**Crystals that contain titanium: density of states near the Fermi level and degree of spin polarisation near the Fermi level**

The data set covers 6 crystals that contain titanium. For each of them the table gives the density of states near the Fermi level and degree of spin polarisation near the Fermi level, calculated with PBE in CP2K. The structures used here had already been relaxed with PBE+D3(BJ).

| crystal | structure | DOS within 0.2 eV of the Fermi level (states/eV per atom) | degree of spin polarisation (%) |
|---|---|---|---|
| Ti2VTe3Se3 | P3m1 | 0.501 | 28.7 |
| TiWTe2S2 | P-6m2 | 0.567 | 30.2 |
| TiTeS | P-6m2 | 0.739 | 23.5 |
| TiN | I4/mmm | 0.619 | 0.5 |
| TiWTeS3 | P3m1 | 0.574 | 45.8 |
| TiPt2Te5Se | P3m1 | 0.399 | 59.5 |

The degree of spin polarisation near the Fermi level is highest for TiPt2Te5Se, at 59.5 %, and lowest for TiN, at 0.5 %. As a rule, the density of states near the Fermi level is lower where the degree of spin polarisation near the Fermi level is higher, though not in every case. TiWTeS3 has a higher degree of spin polarisation near the Fermi level than Ti2VTe3Se3 (45.8 % against 28.7 %), yet its density of states near the Fermi level is higher (0.574 states/eV per atom against 0.501 states/eV per atom).